# Maximum atomic spin moment and work function of films with (001) faces that contain silicon

I calculated the maximum atomic spin moment and work function of 7 films with (001) faces that contain silicon with PBEsol, running VASP, and set out the values in the table below.

```
crystal        crystal structure                    film  max. spin moment of an atom (μB)  work function (eV)
CrFeSi2(001)                P2_1                   4.5 Å                              1.42                4.70
Fe2Si(001)                I4/mmm                  13.2 Å                              2.19                4.64
FeSi(001)                  P2_13                   4.4 Å                              1.87                4.63
FeCo3Si4(001)                  –  9 Å, Fe at the surface                              0.79                4.53
MnSi(001)                  P2_13                   8.9 Å                              2.71                4.34
MnCoSi(001)                 Pnma                  10.2 Å                              3.38                4.29
FeMoSi2(001)                P2_1                  14.0 Å                              1.36                3.93
```

The work function gives little indication of the maximum atomic spin moment here. The two do not appear to be related in any clear way. The work function ranges from 3.93 eV for FeMoSi2(001) to 4.70 eV for CrFeSi2(001).